Table of band gap, electron affinity and ionisation energy for films with (10-10) faces

Below are the band gap, electron affinity and ionisation energy of 10 films with (10-10) faces. Every value was computed with PBE using the unnamed code.

| crystal | crystal structure | film | band gap (eV) | electron affinity (eV) | ionisation energy (eV) |
|---|---|---|---|---|---|
| AgHF2(10-10) | R-3m | 5.6 Å | 1.1 | 5.3 | 6.45 |
| CdS(10-10) | wurtzite | 18.1 Å | 1.3 | 4.7 | 5.96 |
| Ge(10-10) | R-3 | 6.5 Å, H-capped | 0.8 | 4.0 | 4.84 |
| ZnS(10-10) | P6_3mc | 13.3 Å | 1.8 | 4.0 | 5.83 |
| GaP(10-10) | wurtzite | 10.1 Å | 1.5 | 3.8 | 5.26 |
| LiMgP(10-10) | P-62m | 17.0 Å | 0.4 | 3.4 | 3.81 |
| AlN(10-10) | wurtzite | 8.1 Å | 2.5 | 3.1 | 5.62 |
| Na3LiI4(10-10) | R-3m | 3.9 Å | 2.9 | 2.6 | 5.55 |
| GeC(10-10) | wurtzite | 16.9 Å, H-capped | 2.5 | 1.9 | 4.33 |
| SiC(10-10) | wurtzite | 5.4 Å, H-capped | 3.4 | 1.6 | 5.07 |

Crystals with a larger band gap mostly show a smaller electron affinity, with some exceptions. One exception is CdS(10-10) against LiMgP(10-10): CdS(10-10) has the larger band gap (1.3 eV against 0.4 eV), yet its electron affinity is larger, at 4.7 eV compared with 3.4 eV. In this set, SiC(10-10) has the smallest electron affinity, at 1.6 eV, and AgHF2(10-10) the largest electron affinity, at 5.3 eV.